This table holds the change in volume per atom, substitution energy and distance to the site's neighbours of 12 tin-doped crystals that contain nitrogen. The numbers come from MACE-MPA-0 calculations run in MACE 0.3.16.

| crystal | crystal structure | defect | change in volume (%) | substitution energy (eV) | mean distance to neighbours (Å) |
|---|---|---|---|---|---|
| GaAlN2 | P3m1 | Sn-doped, cell of 32 atoms | 2.66 | 2.0 | 2.06 |
| AlGa3In4N8 | P3m1 | Sn-doped, cell of 48 atoms | −0.15 | 0.2 | 2.08 |
| Al2GaN3 | P3m1 | Sn-doped, cell of 24 atoms | 4.79 | 3.7 | 2.08 |
| Sc2InN3 | Amm2 | Sn-doped, cell of 24 atoms | −0.74 | 0.2 | 2.16 |
| Sc2GaN3 | P-3m1 | Sn-doped, cell of 24 atoms | 2.22 | 1.3 | 2.21 |
| HfTiN2 | P4/mmm | Sn-doped, cell of 32 atoms | 1.90 | 6.1 | 2.24 |
| Sc5InN6 | P-3m1 | Sn-doped, cell of 48 atoms | −0.34 | 0.5 | 2.24 |
| YScAl2N4 | P2/m | Sn-doped, cell of 32 atoms | 0.67 | 5.1 | 2.26 |
| Y2InN3 | I4/mmm | Sn-doped, cell of 30 atoms | 0.35 | 0.2 | 2.30 |
| Hf4CN2 | I-4m2 | Sn-doped, cell of 35 atoms | 0.78 | 3.8 | 2.41 |
| Zr2N | P4_2/mnm | Sn-doped, cell of 24 atoms | 0.59 | 2.6 | 2.59 |
| Zr4Ni2N | Fd-3m | Sn-doped, cell of 28 atoms | −0.56 | −0.4 | 2.70 |

Compare the change in volume per atom and substitution energy columns. Mostly, where the change in volume per atom is larger, the substitution energy is higher too. Compare Sn-doped GaAlN2 (change in volume per atom 2.66 %, substitution energy 2.0 eV) with Sn-doped YScAl2N4 (change in volume per atom 0.67 %, substitution energy 5.1 eV). Sn-doped GaAlN2 has the larger change in volume per atom, yet the lower substitution energy.

Defect energies here refer to the pure elements as the source and sink of atoms. The defects are neutral.